Here we turn to 8 point defects in crystals that contain iron, whose change in volume per atom, maximum atomic spin moment and distance to the site's neighbours were calculated with PBEsol. All calculations were made in GPAW 26.7.0, and the table below sets out the results.

```
crystal  crystal structure                                           defect  change in volume (%)  max. spin moment of an atom (μB)  mean distance to neighbours (Å)
TiFe2             P6_3/mmc                                         8.33% Mn                -0.200                              2.85                             2.74
FeW3                 Fm-3m                       Ru-doped, cell of 32 atoms                -0.501                              1.83                             2.67
Fe3Sn                Fm-3m                       Pb-doped, cell of 32 atoms                 0.708                              2.56                             2.60
Fe2GeSn              P-6m2                                         11.1% Ga                -1.129                              1.60                             2.60
FeNi4Pt               P3m1                                           25% Li                 1.976                              2.51                             2.59
FeCo4Ni               P3m1   25% Ga, +1% biaxial strain in the (0001) plane                 0.824                              2.30                             2.50
FeCoB2                Amm2  16.7% Ni, +2% biaxial strain in the (100) plane                 0.118                              0.97                             2.15
BiFeO3                 R3c                       Ni-doped, cell of 30 atoms                -1.513                              3.60                             2.02
```

The distance to the site's neighbours spans a range from 2.02 Å for Ni-doped BiFeO3 up to 2.74 Å for TiFe2 with 8.33% Mn. In this set of crystals, knowing the maximum atomic spin moment tells us little about the distance to the site's neighbours. The two show no clear connection.